Minimum optical phonon frequency and Poisson's ratio of crystals of four elements

The table lists the minimum optical phonon frequency and Poisson's ratio of 16 crystals of four elements. All values were calculated with MACE-MPA-0 in MACE 0.3.16.

```
crystal              min. optical phonon at Γ (cm⁻¹)  Poisson's ratio
ZrTa2NbSi8 (Amm2)                              92.50           0.2600
MnGaFePt (F-43m)                              144.17           0.3508
HfTaNbSi6 (P2)                                111.00           0.2568
AlGa2InSb4 (P3m1)                              35.34           0.2870
LaLu2YO6 (P-3m1)                               56.91           0.3148
Pd3RuSi3Ge (R3)                                36.23           0.2945
La2SnPbO6 (R-3)                                66.60           0.3036
Ta2Co11NiMo2 (Amm2)                            86.62           0.3013
CuSiH2O4 (Pm)                                 134.26           0.2066
Sr4CoCuN4 (C2/m)                               90.80           0.2958
MnFeCo3Ni3 (P4mm)                             136.78           0.2850
Ti2TaSiC2 (P3m1)                               63.70           0.2318
Sr2HfSiO6 (Fm-3m)                              92.78           0.2453
Nd2TiAlO6 (P4/mmm)                             11.32           0.2854
CoWSi2Ge2 (P4/mmm)                             75.51           0.2785
Zr2TiWSi4 (Pm)                                 93.93           0.2559
```

In this table the Poisson's ratio and the minimum optical phonon frequency show no clear relation. Of all entries, MnGaFePt has the highest Poisson's ratio: 0.3508. At the other end is CuSiH2O4, with 0.2066.